For 7 point defects in crystals that contain scandium I calculated the distance to the site's neighbours, change in volume per atom, substitution energy and maximum gap near the Fermi level with PBE, running the calculations in VASP. The table lists the results.

| crystal | crystal structure | defect | mean distance to neighbours (Å) | change in volume (%) | substitution energy (eV) | max. gap near the Fermi level (eV) |
|---|---|---|---|---|---|---|
| Y2Sc3In2N7 | Imm2 | Pb-doped, cell of 28 atoms | 2.4952 | 1.96 | 1.952 | 0.4 |
| Sc3InN4 | Fmmm | S-doped, cell of 32 atoms | 2.4757 | 3.24 | 1.230 | 0.8 |
| YScN2 | P3m1 | Cd-doped, cell of 36 atoms | 2.4754 | 1.13 | 5.793 | 0.5 |
| ScNbO4 | Pmc2_1 | Ta-doped, cell of 24 atoms | 2.0819 | 0.03 | -0.498 | 3.1 |
| Sc3GaN4 | Pmm2 | Si-doped, cell of 32 atoms | 2.0081 | -0.47 | -0.472 | 1.2 |
| ScGa2InO6 | R3 | Si-doped, cell of 40 atoms | 1.8732 | -1.27 | -0.450 | 2.5 |
| ScAlN2 | Cm | Si-doped, cell of 36 atoms | 1.7647 | -1.87 | 1.020 | 1.9 |

On the whole, a larger distance to the site's neighbours goes with a larger change in volume per atom in this table. This does not hold for Pb-doped Y2Sc3In2N7 and S-doped Sc3InN4: Pb-doped Y2Sc3In2N7 has the larger distance to the site's neighbours of the two, 2.4952 Å against 2.4757 Å, and still the smaller change in volume per atom, 1.96 % against 3.24 %. The distance to the site's neighbours is largest for Pb-doped Y2Sc3In2N7, at 2.4952 Å, and smallest for Si-doped ScAlN2, at 1.7647 Å.

These are neutral defects. Any atom added or removed is taken from or given to the pure element.